Band gaps of crystals that contain phosphorus

Calculations with PBEsol in PySCF 2.15.1 gave the band gaps of the 7 crystals that contain phosphorus listed here. Before these calculations, the structures had been relaxed with PBE. The mean atomic mass required no calculation. It was determined from the formula of each crystal.

```
crystal	mean atomic mass (u)	band gap (eV)
Al3GaP4 (P-43m)	34.32	1.6
OsSbP (Pmn2_1)	114.32	0.3
GaB2P3 (P3m1)	30.71	0.0
InB2P3 (P3m1)	38.23	0.0
AlB5P6 (Cm)	22.24	0.9
BaPSe3 (P2_1/c)	81.04	2.0
InBAsP (Pmm2)	57.88	0.0
```

Averaged over the 4 crystals that contain boron, the band gap was 0.2 eV. For the remaining crystals the mean was 1.3 eV. In these results, mean atomic mass and band gap did not appear to be related in any clear way.